The table gives calculated values of the maximum atomic spin moment, maximum gap near the Fermi level, change in volume per atom and distance to the site's neighbours for 10 point defects in crystals that contain oxygen. The calculations were done in the unnamed plane-wave code with LDA.

| crystal | crystal structure | defect | max. spin moment of an atom (μB) | max. gap near the Fermi level (eV) | change in volume (%) | mean distance to neighbours (Å) |
|---|---|---|---|---|---|---|
| Na3ClO | Pm-3m | Te-doped, cell of 40 atoms | 0.23 | 2.04 | 1.952 | 3.13 |
| ZrO2 | P4_2/nmc | P-doped, cell of 24 atoms | 0.26 | 1.40 | 7.664 | 2.64 |
| ScAlGaInO6 | R3 | Pb-doped, cell of 40 atoms | 0.14 | 1.51 | 1.435 | 2.30 |
| AlGaBi2O6 | R3 | Sn-doped, cell of 40 atoms | 0.16 | 1.39 | -0.455 | 2.28 |
| YScAl2O6 | R3 | Hg-doped, cell of 40 atoms | 0.14 | 3.50 | 1.590 | 2.26 |
| MgO | rock salt | 3.7% Au | 0.46 | 1.96 | 2.072 | 2.24 |
| Al3GaO6 | R3 | Sn-doped, cell of 40 atoms | 0.13 | 3.55 | 2.675 | 2.17 |
| Al2O3 | R-3c | Zn-doped, cell of 40 atoms | 0.14 | 5.82 | 1.152 | 2.01 |
| TaNb2VO10 | Amm2 | 12.5% Ti | 0.12 | 1.77 | -0.630 | 1.86 |
| CaMoO4 | I4_1/a | 10% Ta | 0.09 | 3.24 | -0.162 | 1.86 |

The maximum atomic spin moment ranges from 0.09 μB for CaMoO4 with 10% Ta up to 0.46 μB for MgO with 3.7% Au. There is a general tendency for the distance to the site's neighbours and the maximum atomic spin moment to rise together, so a larger distance to the site's neighbours usually comes with a larger maximum atomic spin moment. Pb-doped ScAlGaInO6 and MgO with 3.7% Au go against this tendency. Pb-doped ScAlGaInO6 has the larger distance to the site's neighbours of the two (2.30 Å against 2.24 Å), but its maximum atomic spin moment (0.14 μB) is smaller than that of MgO with 3.7% Au (0.46 μB). With 2.28 Å and 2.24 Å, Sn-doped AlGaBi2O6 and MgO with 3.7% Au are very close in distance to the site's neighbours. Their maximum atomic spin moment, however, is 0.16 μB for Sn-doped AlGaBi2O6 and 0.46 μB for MgO with 3.7% Au.